Crystals of space group Cc: volume per atom, effective electron mass, formation energy and effective hole mass

Here we collect the volume per atom, effective electron mass, formation energy and effective hole mass of 10 crystals of space group Cc. The values come from calculations with PBE, run in VASP 6.6.1.

```
crystal,volume per atom (Å³),electron mass (mₑ),formation energy (eV/atom),hole mass (mₑ)
Mg2SiGeO6,11.7,0.4,-2.47,4.075
HfCO4,14.7,1.4,-2.17,4.195
NbSbO5,12.2,0.8,-2.00,3.500
NbBiO5,13.4,0.7,-1.68,2.255
ScAlInN3,13.5,0.3,-0.94,1.067
Ga2S3,22.5,0.2,-0.66,0.629
Cd3TeSeS,30.5,0.1,-0.56,0.165
SiGeSnS6,25.8,0.6,-0.39,1.357
GaIn2P3,24.4,0.1,-0.28,0.171
B3SbP2,13.6,0.3,-0.09,0.296
```

Crystals with a larger volume per atom mostly have a higher formation energy as well. Cd3TeSeS and B3SbP2 go against this trend. Cd3TeSeS has the larger volume per atom of the two, 30.5 Å³ against 13.6 Å³. Yet its formation energy is lower: -0.56 eV/atom against -0.09 eV/atom. HfCO4 likewise goes against the tendency when set beside NbBiO5. Its volume per atom of 14.7 Å³ exceeds the 13.4 Å³ of NbBiO5. However, the formation energy of HfCO4 is lower: -2.17 eV/atom, against -1.68 eV/atom for NbBiO5. With 13.4 Å³ and 13.6 Å³, NbBiO5 and B3SbP2 hardly differ in volume per atom. In formation energy they clearly do, with -1.68 eV/atom and -0.09 eV/atom.